Below are 7 crystals that contain antimony with their maximum zone-centre phonon frequency without LO shift, mean nearest-neighbour distance, minimum optical phonon frequency and effective electron mass, each calculated with vdW-DF-C09 using SIESTA 5.4.2.

<table>
<tr><th>crystal</th><th>max. phonon at Γ, no LO shift (cm⁻¹)</th><th>mean nearest-neighbour distance (Å)</th><th>min. optical phonon at Γ (cm⁻¹)</th><th>electron mass (mₑ)</th></tr>
<tr><td>Li2VSbO6 (R-3)</td><td>775.14</td><td>1.90</td><td>141</td><td>1.0</td></tr>
<tr><td>Li2SbPO6 (R-3)</td><td>775.60</td><td>1.80</td><td>108</td><td>0.6</td></tr>
<tr><td>Li2TaSbO6 (R-3)</td><td>819.35</td><td>1.97</td><td>64</td><td>0.6</td></tr>
<tr><td>InBSbP (R3m)</td><td>678.77</td><td>2.21</td><td>60</td><td>0.3</td></tr>
<tr><td>CdSb2 (Pna2_1)</td><td>196.62</td><td>2.79</td><td>23</td><td>0.1</td></tr>
<tr><td>LiSbSO (R3m)</td><td>355.41</td><td>2.45</td><td>13</td><td>0.5</td></tr>
<tr><td>LiSbSeO (R3m)</td><td>347.64</td><td>2.50</td><td>−89</td><td>0.4</td></tr>
</table>

Where the mean nearest-neighbour distance is larger, the effective electron mass is mostly smaller. Li2VSbO6 runs against this: its mean nearest-neighbour distance is larger than that of Li2SbPO6 (1.90 Å against 1.80 Å), but its effective electron mass is larger (1.0 mₑ against 0.6 mₑ). Negative entries in the phonon table stand for imaginary frequencies and indicate that the structure is unstable in this form.